### Calcium vacancies and their defect formation energy, outward shift of the neighbours and maximum shift of a host atom

We ran MACE-MPA-0 calculations in MACE on 12 calcium vacancies, and what you see in the table are the resulting defect formation energy, outward shift of the neighbours and maximum shift of a host atom.

```
crystal    crystal structure                                                                  defect  defect formation energy (eV)  mean outward shift of neighbours (Å)  max. shift of a host atom (Å)
Sr2CaO3                P-3m1  Ca vacancy, −2.4% biaxial strain in the (0001) plane, cell of 23 atoms                           7.7                                 0.204                           0.20
CaAu5                  F-43m                                            Ca vacancy, cell of 23 atoms                           3.2                                -0.031                           0.49
Ca3PCl3                Pm-3m                                            Ca vacancy, cell of 27 atoms                           3.3                                 0.113                           0.14
Ca3BAsO3            P6_3/mmc                              Ca vacancy (6-fold site), cell of 47 atoms                           2.1                                 0.113                           0.25
CaTe               rock salt                                            Ca vacancy, cell of 31 atoms                           0.6                                 0.071                           0.07
CaBr2               P4_2/mnm                                            Ca vacancy, cell of 23 atoms                           1.0                                 0.090                           0.11
CaLaAlO4                I4mm                                            Ca vacancy, cell of 34 atoms                           6.9                                 0.141                           0.23
CaF2                fluorite                                            Ca vacancy, cell of 23 atoms                          13.6                                 0.234                           0.23
CaFe2As2              I4/mmm                                            Ca vacancy, cell of 24 atoms                           2.7                                -0.006                           0.03
CaCO3                   R-3c                                            Ca vacancy, cell of 39 atoms                           8.8                                 0.145                           0.16
SrCaCu2O4             P4/mmm                                            Ca vacancy, cell of 31 atoms                           7.0                                 0.150                           0.15
Ca3P2O8                 R-3m                             Ca vacancy (10-fold site), cell of 51 atoms                           7.7                                 0.098                           0.53
```

So defect formation energy and outward shift of the neighbours tend to rise together, and a higher defect formation energy generally means a larger outward shift of the neighbours. If you compare the Ca vacancy in CaAu5 with the Ca vacancy in CaBr2, it goes against the trend. The Ca vacancy in CaAu5 has the higher defect formation energy (3.2 eV against 1.0 eV), and still its outward shift of the neighbours (-0.031 Å) is smaller than that of the Ca vacancy in CaBr2 (0.090 Å). Another case of the same kind is the Ca vacancy in Ca3P2O8 next to the Ca vacancy in CaLaAlO4. Here the Ca vacancy in Ca3P2O8 sits at 7.7 eV in defect formation energy and the Ca vacancy in CaLaAlO4 at 6.9 eV, so the Ca vacancy in Ca3P2O8 is the one whose defect formation energy is higher. Even so, the Ca vacancy in Ca3P2O8 has an outward shift of the neighbours of 0.098 Å, which is smaller than the 0.141 Å of the Ca vacancy in CaLaAlO4. The outward shift of the neighbours spans from -0.031 Å for the Ca vacancy in CaAu5 up to 0.234 Å for the Ca vacancy in CaF2. Here every defect is neutral, and the pure elements serve as the source and sink for the exchanged atoms.